For 7 crystals of two elements, net spin moment per atom and maximum atomic orbital moment were calculated with PBEsol+SOC using VASP 6.6.1. The results are given below. Prior to these calculations, all structures had been relaxed with r2SCAN. The mean atomic mass follows directly from the composition and is not a calculation result.

| crystal | structure | net moment per atom (μB) | max. orbital moment of an atom (μB) | mean atomic mass (u) |
|---|---|---|---|---|
| FeO | rock salt | 1.998 | 0.07 | 35.9 |
| Fe2O3 | R-3c | 1.440 | 0.07 | 31.9 |
| VAu3 | Cu3Au type | 0.837 | 0.05 | 160.5 |
| V2O3 | R-3c | 0.485 | 0.02 | 30.0 |
| HfCo | CsCl type | 0.360 | 0.06 | 118.7 |
| TiAg3 | P6_3/mmc | 0.277 | 0.01 | 92.9 |
| V3Cu | Pm-3n | 0.190 | 0.01 | 54.1 |

A larger net spin moment per atom mostly goes with a larger maximum atomic orbital moment in this table. The tendency does not hold for VAu3 compared with HfCo. With net spin moment per atom values of 0.837 μB and 0.360 μB, their maximum atomic orbital moments are 0.05 μB and 0.06 μB, so the maximum atomic orbital moment of VAu3 is smaller. The mean maximum atomic orbital moment is 0.03 μB among the 3 crystals that contain vanadium and 0.05 μB among the rest.